Calculations with SevenNet-0 in SevenNet provided the surface energy and mean nearest-neighbour distance of the 14 films with (110) faces collected in the following table.

```
crystal        crystal structure    film  surface energy (J/m²)  mean nearest-neighbour distance (Å)
Sc2Si2O7(110)               C2/m   5.1 Å                  0.947                                1.719
InAs(110)            zinc blende   4.4 Å                  0.346                                2.646
AlFeCo2(110)             Heusler   4.0 Å                  2.401                                2.400
Al2CoRh(110)              P4/mmm  10.4 Å                  1.970                                2.473
CoNiPt2(110)                Pmmm   8.6 Å                  1.655                                2.549
ScTaMnCo(110)               P4mm   4.3 Å                  1.639                                2.461
TaSi2(110)                I4/mmm   9.3 Å                  1.222                                2.613
NbP(110)                  I4_1md   7.1 Å                  1.677                                2.453
CeS(110)               rock salt  10.1 Å                  1.025                                2.807
BN(110)              zinc blende   7.7 Å                  2.576                                1.506
Nb2Cr2CN(110)               P4mm   6.4 Å                  2.023                                2.015
YMg(110)               CsCl type   8.1 Å                  0.614                                3.247
MnAlInCu(110)               P4mm   8.4 Å                  0.906                                2.585
HgTe(110)            zinc blende   9.4 Å                  0.052                                2.782
```

The values of the mean nearest-neighbour distance span the interval between 1.506 Å, found for BN(110), and 3.247 Å, found for YMg(110). As a rule, though with some deviations, the crystals whose surface energy is higher are those whose mean nearest-neighbour distance is smaller. A counterexample is provided by Al2CoRh(110) and Sc2Si2O7(110). With a surface energy of 1.970 J/m², Al2CoRh(110) exceeds the 0.947 J/m² of Sc2Si2O7(110) in this respect, yet its mean nearest-neighbour distance is larger: 2.473 Å, as opposed to 1.719 Å for Sc2Si2O7(110).